## The formation energy, mean nearest-neighbour distance and minimum direct gap of crystals of three elements

Using the unnamed code with r2SCAN, the formation energy, mean nearest-neighbour distance and minimum direct gap were computed for 9 crystals of three elements. The table below summarises the results. No calculation was needed for the mean atomic mass, which was derived from the formula of each crystal.

| crystal | structure | formation energy (eV/atom) | mean atomic mass (u) | mean nearest-neighbour distance (Å) | minimum direct gap (eV) |
|---|---|---|---|---|---|
| MgZn2P2 | P-3m1 | -0.483 | 43 | 2.474 | 1.7 |
| LiInTe2 | P3m1 | -0.658 | 94 | 2.822 | 1.2 |
| Al2SbP | R3m | -0.418 | 52 | 2.453 | 0.9 |
| ZrHf3O8 | P1 | -3.769 | 63 | 2.062 | 4.9 |
| SrZrO3 | I4/mcm | -3.587 | 45 | 2.196 | 4.3 |
| ZrCdO3 | R-3 | -2.716 | 50 | 2.088 | 4.0 |
| In2AsP | R3m | -0.379 | 84 | 2.581 | 0.5 |
| BaZrTe3 | Pnma | -1.480 | 122 | 3.015 | 0.2 |
| Cs6InAs3 | P2_1/m | -0.579 | 114 | 3.258 | 1.1 |

The mean nearest-neighbour distance ranged from 2.062 Å for ZrHf3O8 to 3.258 Å for Cs6InAs3. The mean nearest-neighbour distance and the minimum direct gap generally moved in opposite directions: a larger mean nearest-neighbour distance mostly went with a smaller minimum direct gap. This tendency did not hold for LiInTe2 and Al2SbP. Although LiInTe2 had the larger mean nearest-neighbour distance (2.822 Å against 2.453 Å), its minimum direct gap of 1.2 eV was larger than the 0.9 eV of Al2SbP.